Table of volume per atom, formation energy and density for crystals that contain silicon

The table lists 16 crystals that contain silicon. For each, it gives the volume per atom, formation energy and density. All values were calculated with SevenNet-l3i5 in SevenNet.

```
crystal,volume per atom (Å³),formation energy (eV/atom),density (g/cm³)
Ni4Si3Ge (R3),11.90,-0.368,6.8
K3SiBr7 (P4/mbm),34.87,-1.292,3.1
CoNi3Si2Ge2 (Pm),12.77,-0.411,7.1
Ni2SiGe (Pmc2_1),12.81,-0.405,7.1
TiPtSi (F222),15.26,-0.741,9.8
SiC (zinc blende),10.50,-0.269,3.2
TiNiSi2 (Pmn2_1),13.28,-0.550,5.1
ZrSi (Cmcm),17.84,-0.936,5.6
NbIr2MoSi2 (Pmc2_1),14.81,-0.724,11.8
CrCo2Si (Heusler),11.18,-0.354,7.3
HfSi3Ge2Sn2O16 (Pmm2),10.17,-2.104,6.1
SiGe (P3m1),21.96,0.012,3.8
SiO2 (P6_222),14.02,-2.789,2.4
CoNiPtSi6 (Imm2),14.00,-0.434,6.3
PdRuSi2 (Pmc2_1),14.42,-0.607,7.6
Co2Pd2Si3Ge (Pm),13.76,-0.482,7.4
```

There is no clear trend between the formation energy and the density. High and low values are mixed. The top value of the density belongs to NbIr2MoSi2: 11.8 g/cm³. The bottom value belongs to SiO2: 2.4 g/cm³.